### A table of formation energy, maximum zone-centre phonon frequency without LO shift and minimum optical phonon frequency for crystals of space group C222

We start with a table of 17 crystals of space group C222. Its columns show the formation energy, maximum zone-centre phonon frequency without LO shift and minimum optical phonon frequency, each calculated with MACE at the MACE-MPA-0 level.

```
crystal       formation energy (eV/atom)  max. phonon at Γ, no LO shift (cm⁻¹)  min. optical phonon at Γ (cm⁻¹)
Nb2MoSi6                         −0.5351                                396.18                              167
AuPdBi4Sb4                       −0.0345                                113.25                               16
Al8Cu3Ag                         −0.0883                                309.80                               65
Al8CuPtIr2                       −0.5723                                326.48                               55
Ge2Te6C                           0.4532                                400.03                              −31
Zr3HfS8                          −1.4290                                354.84                              −45
Ta4Al11Rh                        −0.3680                                376.44                               57
CuAg3Au8                          0.1197                                197.00                              −43
NiSn8Sb                          −0.0116                                157.62                               30
Ti2Al4W3                         −0.0208                                316.65                              −62
ZrC2O6                           −1.7060                               1166.48                               37
NbV2Si6                          −0.4977                                407.83                              179
GePb2O6                          −0.9776                                730.23                             −105
HfNb2O6                          −2.6909                                658.99                               51
Ti2NbAl6                         −0.2344                                321.74                              −69
Ta2NbGe6                         −0.2779                                248.20                              104
Nb3Al4Co3Cu2                     −0.0688                                349.02                              −68
```

The highest minimum optical phonon frequency in this table is that of NbV2Si6, 179 cm⁻¹, while the lowest is that of GePb2O6, −105 cm⁻¹. For these crystals, the formation energy and the minimum optical phonon frequency do not appear to be related in any clear way.

A word on reading the table: phonon frequencies listed as negative are really imaginary frequencies. Whenever one appears, the structure is not stable in this form.